We calculated the energy above the bulk and mean nearest-neighbour distance of 12 sheets that contain selenium with PBE+D3(BJ) as implemented in VASP 6.6.1, and the table that follows reports the values obtained.

```
crystal               form  energy above the bulk (J/m²)  mean nearest-neighbour distance (Å)
In2SeS            3 layers                         0.302                               2.5985
Ga2In2TeSe3       2 layers                         0.305                               2.5455
GaSe              3 layers                         0.306                               2.4610
GaIn5Te3Se3       2 layers                         0.311                               2.6536
Sn3SeS5           3 layers                         0.345                               2.5953
AgBiP2Se6         3 layers                         0.364                               2.3371
Bi2Sb4Te6Se3      2 layers                         0.434                               2.9889
Sb4Te5Se      single layer                         0.450                               2.9930
ScBiTeSe2     single layer                         0.469                               2.8349
HfTiSe2S2         3 layers                         0.491                               2.4944
Fe4Te3Se      single layer                         0.570                               2.4709
NbWSe2S2      single layer                         0.620                               2.4644
```

Sorting the crystals by mean nearest-neighbour distance does not bring their energy above the bulk into any recognizable order. Although the mean nearest-neighbour distance is almost identical for GaSe (2.4610 Å) and NbWSe2S2 (2.4644 Å), their energy above the bulk differs markedly, at 0.306 J/m² against 0.620 J/m². The mean nearest-neighbour distance of Sb4Te5Se, 2.9930 Å, is the largest in the set, whereas that of AgBiP2Se6, 2.3371 Å, is the smallest.